## Mean nearest-neighbour distance and density across crystals of space group P-1

Here we have 10 crystals of space group P-1, and for each one the table lists the mean nearest-neighbour distance and density, which we calculated with r2SCAN in the unnamed plane-wave code. It is worth keeping in mind that some of these crystals exist only on paper. The calculations say nothing about whether each one can actually be made.

| crystal | mean nearest-neighbour distance (Å) | density (g/cm³) |
|---|---|---|
| SrCaMg2O8 | 1.727 | 3.659 |
| Ga3PN2 | 1.845 | 5.182 |
| Ta2NbWO8 | 1.993 | 9.174 |
| Ba2LaRuO6 | 2.159 | 6.464 |
| RuP4 | 2.212 | 4.787 |
| RuP3 | 2.228 | 5.263 |
| CaCuAuSn2 | 2.733 | 7.839 |
| Y2Sc4As3Te3 | 2.800 | 5.486 |
| ZrTa8Nb | 2.846 | 14.659 |
| ZrHfPb4 | 3.079 | 12.048 |

Among these crystals, ZrHfPb4 has the largest mean nearest-neighbour distance, 3.079 Å, while SrCaMg2O8 has the smallest, 1.727 Å. There's a tendency here. Where the density is higher, the mean nearest-neighbour distance is usually larger as well. Not every crystal fits, though. Ta2NbWO8 has a density of 9.174 g/cm³ against 5.263 g/cm³ for RuP3, but its mean nearest-neighbour distance, at 1.993 Å, is smaller than the 2.228 Å of RuP3.